Calculated maximum atomic spin moment and volume per atom of crystals that contain ruthenium

Using PBE as implemented in Quantum ESPRESSO, we computed the maximum atomic spin moment and volume per atom of 9 crystals that contain ruthenium. The table below summarizes these values.

| crystal | max. spin moment of an atom (μB) | volume per atom (Å³) |
|---|---|---|
| CoPtRu2Si4 (Pm) | 0.41 | 13.510 |
| PdRu4Si (P-6m2) | 0.75 | 14.096 |
| CoRuSn2 (P2_1) | 0.95 | 16.946 |
| SrRu2PbO6 (I-42m) | 0.98 | 12.512 |
| Sr2RuSnO6 (I4/m) | 1.08 | 13.168 |
| CoRhRu2 (P-6m2) | 1.34 | 13.161 |
| Co3NiRu4 (P4/mmm) | 1.57 | 12.500 |
| Co2NiRu (P-6m2) | 1.57 | 11.777 |
| CoRu (Cmme) | 1.90 | 12.959 |

There is a broad tendency for the volume per atom to be smaller in crystals whose maximum atomic spin moment is larger. An exception is CoRuSn2: its maximum atomic spin moment is larger than that of CoPtRu2Si4 (0.95 μB against 0.41 μB), yet its volume per atom is larger (16.946 Å³ against 13.510 Å³). The comparison of CoRhRu2 with SrRu2PbO6 departs from the tendency as well, since CoRhRu2 has the larger maximum atomic spin moment, 1.34 μB compared with 0.98 μB, while its volume per atom is larger, at 13.161 Å³ against 12.512 Å³. The values of the maximum atomic spin moment span from 0.41 μB, found for CoPtRu2Si4, to 1.90 μB, found for CoRu.